**Calculated gap between filled and empty levels and defect formation energy of point defects in crystals that contain lutetium**

The table gives calculated values for 12 point defects in crystals that contain lutetium. It shows the gap between filled and empty levels and defect formation energy. We used PBEsol in VASP for all of them.

```json
[
  {"crystal": "LuYF6", "crystal structure": "P2/m", "defect": "F vacancy (next to 3 F, 2 Lu and 1 Y), cell of 31 atoms", "gap between filled and empty levels (eV)": 0.800, "defect formation energy (eV)": 6.44},
  {"crystal": "LaLuSc2Se6", "crystal structure": "P3m1", "defect": "Sc vacancy (site 2 of 2), cell of 29 atoms", "gap between filled and empty levels (eV)": 0.000, "defect formation energy (eV)": 5.78},
  {"crystal": "LuInAsCl", "crystal structure": "–", "defect": "Cl vacancy, sheet, cell of 35 atoms", "gap between filled and empty levels (eV)": 0.301, "defect formation energy (eV)": 4.35},
  {"crystal": "LuScTa2O8", "crystal structure": "P2", "defect": "Sc-on-Ta antisite (site 2 of 2), cell of 24 atoms", "gap between filled and empty levels (eV)": 0.000, "defect formation energy (eV)": 4.31},
  {"crystal": "LuScAlInO6", "crystal structure": "R3", "defect": "In-on-Al antisite, cell of 40 atoms", "gap between filled and empty levels (eV)": 3.336, "defect formation energy (eV)": 3.95},
  {"crystal": "LuScNi2Sb2", "crystal structure": "R3m", "defect": "Lu vacancy, cell of 23 atoms", "gap between filled and empty levels (eV)": 0.000, "defect formation energy (eV)": 3.90},
  {"crystal": "LuYTa2O8", "crystal structure": "C2", "defect": "H interstitial, cell of 25 atoms", "gap between filled and empty levels (eV)": 0.031, "defect formation energy (eV)": 1.86},
  {"crystal": "SrLuCuS3", "crystal structure": "Cmcm", "defect": "Cu vacancy, cell of 35 atoms", "gap between filled and empty levels (eV)": 0.000, "defect formation energy (eV)": 1.21},
  {"crystal": "LuNiSb", "crystal structure": "half-Heusler", "defect": "Ni vacancy, cell of 23 atoms", "gap between filled and empty levels (eV)": 0.000, "defect formation energy (eV)": 0.88},
  {"crystal": "LaLuCO", "crystal structure": "R3m", "defect": "C vacancy, cell of 27 atoms", "gap between filled and empty levels (eV)": 0.000, "defect formation energy (eV)": -0.16},
  {"crystal": "La2LuYO6", "crystal structure": "P3m1", "defect": "Lu-on-La antisite (site 1 of 2), cell of 30 atoms", "gap between filled and empty levels (eV)": 3.705, "defect formation energy (eV)": -0.17},
  {"crystal": "LuV4AgO12", "crystal structure": "P-1", "defect": "V interstitial, cell of 37 atoms", "gap between filled and empty levels (eV)": 0.023, "defect formation energy (eV)": -0.26}
]
```

For these crystals, the gap between filled and empty levels does not follow the defect formation energy in any clear way. The defect formation energy is highest for the F vacancy in LuYF6, at 6.44 eV. It is lowest for the V interstitial in LuV4AgO12, at −0.26 eV. The mean defect formation energy is 4.49 eV for the 4 crystals that contain scandium. It is 1.77 eV for the other crystals.